**Density and lattice parameter a for a set of crystals of space group R3m that contain antimony**

This table gathers calculated values of density and lattice parameter a for 6 crystals of space group R3m that contain antimony. The calculations used BEEF-vdW and were run in VASP 6.6.1. The mean atomic mass is not a calculated result but follows directly from the formula.

```
crystal     density (g/cm³)  mean atomic mass (u)   a (Å)
Ti2CoRuSb2            7.516                  83.2  4.2375
Ti2FeCoSb2            7.208                  75.7  4.1876
Ti2MnCoSb2            6.964                  75.5  4.2366
In5SbP2N2             5.414                  78.6  4.0323
BSbAsP                5.118                  59.6  3.2051
AlIn4Sb5              5.060                 109.5  4.6678
```

The lattice parameter a is largest for AlIn4Sb5 (4.6678 Å) and smallest for BSbAsP (3.2051 Å). As a general tendency, the lattice parameter a is larger in crystals whose mean atomic mass is higher. For In5SbP2N2 and Ti2MnCoSb2 the pattern is reversed: In5SbP2N2 leads in mean atomic mass (78.6 u against 75.5 u), yet its lattice parameter a is smaller (4.0323 Å against 4.2366 Å).